**Calculated minimum direct gap and density of crystals that contain zirconium**

Calculations were carried out with VASP at the rev-vdW-DF2 level for 18 crystals that contain zirconium. The minimum direct gap and density obtained are listed below.

| crystal | minimum direct gap (eV) | density (g/cm³) |
|---|---|---|
| ZrHfO4 (P-4m2) | 4.336 | 8.3 |
| Zr3HfO8 (P-4m2) | 4.113 | 7.1 |
| ZrCl4 (P2/c) | 3.504 | 2.8 |
| ZrMo2O8 (C2/m) | 3.031 | 4.1 |
| PbZrO3 (Amm2) | 2.867 | 7.9 |
| ZrBr4 (P2/c) | 2.730 | 4.2 |
| MgZrO3 (P4mm) | 2.556 | 3.8 |
| ZrNCl (R-3m) | 2.123 | 4.5 |
| ZrSO (P3m1) | 2.102 | 4.5 |
| ZrS2 (CdI2 type) | 1.450 | 3.8 |
| ZrSn4Se2S8 (P3m1) | 1.000 | 4.6 |
| ZrGeO4 (P-4m2) | 0.996 | 5.8 |
| ZrPtSnSe6 (R3) | 0.773 | 6.5 |
| Zr2Sn2Se7S (P3m1) | 0.771 | 5.5 |
| ZrSnSe4 (P-3m1) | 0.771 | 5.6 |
| ZrHfSe4 (P2/c) | 0.457 | 6.5 |
| ZrZnGe2O5 (P3m1) | 0.332 | 4.6 |
| ZrI2 (Pmn2_1) | 0.263 | 6.0 |

Of all entries, ZrHfO4 has the highest density and ZrCl4 the lowest, with 8.3 g/cm³ and 2.8 g/cm³ respectively. The density and the minimum direct gap appear to be unrelated within this set.

Such calculations leave open whether all of these crystals can be produced, and some of them exist only on paper.